Below are 9 films with (11-20) faces that contain cobalt. For each, the table gives mean nearest-neighbour distance and surface energy, calculated with PET-OMat-S in UPET.

| crystal | crystal structure | film | mean nearest-neighbour distance (Å) | surface energy (J/m²) |
|---|---|---|---|---|
| CoAs2O6(11-20) | P-31m | 4.8 Å | 1.80 | 1.0 |
| CoNiSi2Ge2(11-20) | R-3m | 3.9 Å | 2.29 | 1.2 |
| CoCu(11-20) | WC type | 3.7 Å | 2.35 | 2.0 |
| Al2Co(11-20) | P-3m1 | 5.5 Å | 2.39 | 1.5 |
| MnFe2Co(11-20) | P3m1 | 6.1 Å | 2.39 | 2.7 |
| CoNiCu(11-20) | P3m1 | 6.2 Å | 2.40 | 2.2 |
| Co2Rh(11-20) | CdI2 type | 5.2 Å | 2.43 | 2.4 |
| CoNiPt(11-20) | P3m1 | 6.5 Å | 2.44 | 2.3 |
| CoCu2Ru(11-20) | P3m1 | 7.7 Å | 2.46 | 2.1 |

Mean nearest-neighbour distance and surface energy tend to move together. Where the mean nearest-neighbour distance is larger, the surface energy is mostly higher. Not every crystal fits. CoCu2Ru(11-20) has a larger mean nearest-neighbour distance than MnFe2Co(11-20) (2.46 Å against 2.39 Å), but a lower surface energy (2.1 J/m² against 2.7 J/m²). The highest surface energy belongs to MnFe2Co(11-20) (2.7 J/m²). The lowest surface energy belongs to CoAs2O6(11-20) (1.0 J/m²).